For 10 crystals that contain cobalt I calculated the degree of spin polarisation near the Fermi level, volume per atom and density of states near the Fermi level with PBEsol, using Quantum ESPRESSO, and collected the results below.

| crystal | degree of spin polarisation (%) | volume per atom (Å³) | DOS within 0.2 eV of the Fermi level (states/eV per atom) |
|---|---|---|---|
| CoBr3 (ReO3 type) | 74.45 | 28.790 | 1.8 |
| FeCo3Ni3Pt (P4mm) | 64.42 | 11.156 | 1.0 |
| CoPt (P4/mmm) | 63.92 | 12.918 | 1.1 |
| MnFe3CoPd3 (P-4m2) | 62.80 | 12.920 | 1.0 |
| In2Co2Au (P3m1) | 62.58 | 16.533 | 1.3 |
| Fe2CoNi4Pd (Pmmm) | 53.34 | 11.191 | 0.6 |
| GaCo4Ge3 (R3) | 47.21 | 11.888 | 0.7 |
| CoPt3 (Cu3Au type) | 41.21 | 14.013 | 1.4 |
| Co4Ir (I4/mmm) | 36.24 | 11.251 | 1.3 |
| Co3InN (Pm-3m) | 31.40 | 10.921 | 0.6 |

On the whole, volume per atom goes up with density of states near the Fermi level: where the density of states near the Fermi level is higher, the volume per atom tends to be larger too. Compare Co4Ir and MnFe3CoPd3: Co4Ir has a density of states near the Fermi level of 1.3 states/eV per atom and MnFe3CoPd3 one of 1.0 states/eV per atom, so Co4Ir has the higher density of states near the Fermi level. Its volume per atom is smaller, though: 11.251 Å³ for Co4Ir, 12.920 Å³ for MnFe3CoPd3.